## Crystals of space group I-42m that contain antimony: band gap, formation energy, lattice parameter a and density

In this section we compare 12 crystals of space group I-42m that contain antimony. With PBEsol in VASP, we calculate their band gap, formation energy, lattice parameter a and density, which the table lists. PBEsol usually gives band gaps that are smaller than the measured values.

\begin{tabular}{lrrrr}
\hline
crystal & band gap (eV) & formation energy (eV/atom) & a (Å) & density (g/cm³) \\
\hline
KNa2SbS4 & 1.9 & -0.82 & 7.1162 & 2.861 \\
NaAg2SbTe4 & 0.2 & -0.12 & 6.8361 & 5.270 \\
In4GeSb2Te & 0.0 & -0.08 & 6.4410 & 5.599 \\
Al4GeSb2Te & 0.9 & -0.13 & 6.0717 & 4.093 \\
Al4Bi2SbP & 0.5 & -0.08 & 6.0652 & 5.043 \\
Ga4Bi2SbP & 0.0 & -0.06 & 6.0316 & 6.397 \\
Ga4Sb3As & 0.0 & -0.16 & 6.0045 & 5.524 \\
Al4Sb3P & 1.0 & -0.20 & 5.9910 & 3.906 \\
Mn4CoNiCu2Sb4 & 0.0 & -0.01 & 5.8723 & 7.741 \\
LiZr4CuSb6 & 0.0 & -0.55 & 5.5309 & 7.413 \\
LaAl2SbO6 & 1.7 & -2.76 & 5.2801 & 6.444 \\
B4Sb3As & 0.7 & 0.30 & 5.1218 & 5.984 \\
\hline
\end{tabular}

- The largest lattice parameter a we find is that of KNa2SbS4, 7.1162 Å, and the smallest lattice parameter a is that of B4Sb3As, 5.1218 Å.
- As a rule, the table shows a smaller lattice parameter a for crystals whose density is higher.
- Compared with Al4Sb3P, In4GeSb2Te goes against the trend. It has a higher density, 5.599 g/cm³ instead of 3.906 g/cm³, and still its lattice parameter a of 6.4410 Å is larger than the 5.9910 Å of Al4Sb3P.